Computed values: effective hole mass and minimum direct gap of crystals that contain sulfur

The table covers 10 crystals that contain sulfur. Its columns give the effective hole mass and minimum direct gap. Every value comes from a calculation with PBE+D3(BJ) in Quantum ESPRESSO.

\begin{tabular}{lrr}
\hline
crystal & hole mass (mₑ) & minimum direct gap (eV) \\
\hline
Al4Se3S (P3m1) & 0.462 & 2.209 \\
As2S3 (P-1) & 1.201 & 1.777 \\
AlGaSeS (P3m1) & 0.411 & 1.653 \\
Zn5Se3S2 (I-4m2) & 0.284 & 1.562 \\
Al8Te3Se3S2 (Pm) & 0.437 & 0.923 \\
Sn2Se3S (P-3m1) & 0.664 & 0.854 \\
In2SeS (C2/m) & 0.276 & 0.770 \\
PbBi6S10 (R-3m) & 0.357 & 0.564 \\
GaIn3Se3S (P3m1) & 0.154 & 0.458 \\
In4Te2SeS (Pm) & 0.190 & 0.302 \\
\hline
\end{tabular}

As2S3 has the largest effective hole mass in the table, at 1.201 mₑ. GaIn3Se3S has the smallest, at 0.154 mₑ. In most pairs of crystals, the one with the larger effective hole mass also has the larger minimum direct gap. Check Sn2Se3S and AlGaSeS for yourself. Sn2Se3S has the larger effective hole mass (0.664 mₑ, against 0.411 mₑ for AlGaSeS), yet its minimum direct gap (0.854 eV) is smaller than that of AlGaSeS (1.653 eV). Of the crystals listed, 3 contain indium. Their effective hole mass averages 0.207 mₑ, against 0.545 mₑ for the others.